Calculated mean nearest-neighbour distance and surface energy for a set of films that contain nickel

The mean nearest-neighbour distance and surface energy shown below for 10 films that contain nickel were calculated with SevenNet-0, with every run done in SevenNet.

\begin{tabular}{lrrrr}
\hline
crystal & crystal structure & film & mean nearest-neighbour distance (Å) & surface energy (J/m²) \\
\hline
NiAuSn8(010) & C222 & 17.5 Å & 2.73 & 0.15 \\
RbFeNiAs2(100) & I-4m2 & 7.6 Å & 2.52 & 0.68 \\
MgNi2Sn(110) & Heusler & 6.5 Å & 2.57 & 0.85 \\
Ni2AuSn(110) & Heusler & 8.6 Å & 2.61 & 0.86 \\
ZnAl3FeNi3(110) & P4mm & 6.2 Å & 2.43 & 1.47 \\
NiCu(110) & P4/mmm & 14.0 Å & 2.48 & 1.68 \\
ZrNi(001) & Cmcm & 10.0 Å & 2.59 & 1.72 \\
CoNiPt(100) & P4/nmm & 3.9 Å & 2.36 & 1.97 \\
Fe3CoNi2(010) & C2/m & 5.4 Å & 2.47 & 2.07 \\
NiRu(10-10) & R-3m & 3.7 Å & 2.36 & 2.14 \\
\hline
\end{tabular}

Sorting the table by mean nearest-neighbour distance shows the surface energy mostly decreasing as the mean nearest-neighbour distance increases. Ni2AuSn(110) goes against the trend when set beside RbFeNiAs2(100). Its mean nearest-neighbour distance is larger, 2.61 Å against 2.52 Å, while its surface energy is higher, 0.86 J/m² against 0.68 J/m².